### Calculated lattice parameter b, density, lattice parameter c and minimum direct gap for crystals of space group Pm that contain antimony

This table holds the lattice parameter b, density, lattice parameter c and minimum direct gap of 8 crystals of space group Pm that contain antimony. The numbers come from r2SCAN+rVV10 calculations run in the unnamed code.

```
crystal      b (Å)  density (g/cm³)    c (Å)  minimum direct gap (eV)
AlGa4In3Sb8  4.428             5.48  14.6875                      0.2
Bi3SbTe3Se3  4.250             7.23  10.3300                      0.7
Bi2Sb2Te3S3  4.139             6.36  10.2991                      0.2
Sc3SbTe3Se3  4.042             5.19  10.1485                      1.2
AlGa2SbAs2   4.112             4.95  10.0488                      0.7
Bi3SbTe6     4.364             7.28  10.7552                      0.6
SbAs3Te3Se3  3.967             5.85  10.0745                      0.3
Sb4Te4SeS    4.188             5.94  10.4721                      0.4
```

As a rule, a larger lattice parameter c comes with a larger lattice parameter b. There may be exceptions. The trend is not strict. For Sc3SbTe3Se3 the lattice parameter c is 10.1485 Å, for AlGa2SbAs2 it is 10.0488 Å. So Sc3SbTe3Se3 has the larger lattice parameter c. But the lattice parameter b of Sc3SbTe3Se3 (4.042 Å) is smaller than that of AlGa2SbAs2 (4.112 Å). Of all crystals in the table, AlGa4In3Sb8 has the largest lattice parameter c (14.6875 Å). AlGa2SbAs2 has the smallest lattice parameter c (10.0488 Å).